Films with (001) faces that contain oxygen compared by ionisation energy, minimum direct gap and electron affinity

This table contains calculated values of ionisation energy, minimum direct gap and electron affinity for 8 films with (001) faces that contain oxygen. All calculations were done in VASP using r2SCAN. The calculations used crystal structures relaxed with PBEsol.

<table>
<tr><th>crystal</th><th>crystal structure</th><th>film</th><th>ionisation energy (eV)</th><th>minimum direct gap (eV)</th><th>electron affinity (eV)</th></tr>
<tr><td>HfO2(001)</td><td>rutile</td><td>11.2 Å</td><td>5.7</td><td>4.120</td><td>1.652</td></tr>
<tr><td>LiGaO2(001)</td><td>I4_1/amd</td><td>8.5 Å</td><td>5.8</td><td>2.651</td><td>3.743</td></tr>
<tr><td>In2O3(001)</td><td>C2/c</td><td>10.6 Å</td><td>6.5</td><td>1.837</td><td>4.717</td></tr>
<tr><td>SiO2(001)</td><td>P4_32_12</td><td>8.8 Å</td><td>8.5</td><td>4.184</td><td>4.295</td></tr>
<tr><td>ZrHfO4(001)</td><td>P2_1</td><td>10.5 Å</td><td>3.9</td><td>2.693</td><td>1.193</td></tr>
<tr><td>SiGeO4(001)</td><td>P2_1/c</td><td>9.4 Å</td><td>7.6</td><td>3.268</td><td>4.290</td></tr>
<tr><td>ZrO2(001)</td><td>rutile</td><td>6.5 Å</td><td>6.8</td><td>4.583</td><td>2.261</td></tr>
<tr><td>NbInO4(001)</td><td>P2/c</td><td>5.1 Å</td><td>7.2</td><td>3.378</td><td>4.062</td></tr>
</table>

The electron affinity and the ionisation energy tend to increase together: crystals with a larger electron affinity mostly have a higher ionisation energy. This does not hold for In2O3(001) and SiGeO4(001): In2O3(001) has the larger electron affinity of the two, 4.717 eV compared with 4.290 eV, while its ionisation energy of 6.5 eV is lower than the 7.6 eV of SiGeO4(001). With 4.717 eV, In2O3(001) has the largest electron affinity in the table, while ZrHfO4(001) has the smallest, 1.193 eV.